Calculated here with PBE in Quantum ESPRESSO 7.5: mean nearest-neighbour distance, Fermi velocity, density and net spin moment per atom of 6 crystals that contain manganese, one row per crystal.

<table>
<tr><th>crystal</th><th>mean nearest-neighbour distance (Å)</th><th>mean Fermi velocity (×10⁵ m/s)</th><th>density (g/cm³)</th><th>net moment per atom (μB)</th></tr>
<tr><td>MnCoNi2 (F-43m)</td><td>2.47</td><td>1.54</td><td>8.3</td><td>1.58</td></tr>
<tr><td>MnNi2Pt (Pmmm)</td><td>2.60</td><td>2.33</td><td>11.9</td><td>1.25</td></tr>
<tr><td>MnCoPdPt (Pmm2)</td><td>2.67</td><td>3.04</td><td>12.2</td><td>1.59</td></tr>
<tr><td>Mn2Au (I4/mmm)</td><td>2.71</td><td>4.27</td><td>11.1</td><td>2.34</td></tr>
<tr><td>MnBC (P-6m2)</td><td>1.88</td><td>4.76</td><td>5.3</td><td>1.17</td></tr>
<tr><td>Mn2BiSb (P-6m2)</td><td>2.79</td><td>5.21</td><td>8.4</td><td>1.70</td></tr>
</table>

At the top of the range sits Mn2Au, with a net spin moment per atom of 2.34 μB. MnBC is at the bottom with 1.17 μB. Sorting by net spin moment per atom roughly sorts by mean nearest-neighbour distance as well, with a larger net spin moment per atom usually meaning a larger mean nearest-neighbour distance. Not every pair follows the tendency. The net spin moment per atom of MnCoNi2 is larger than that of MnNi2Pt (1.58 μB versus 1.25 μB), while its mean nearest-neighbour distance of 2.47 Å is smaller than the 2.60 Å of MnNi2Pt.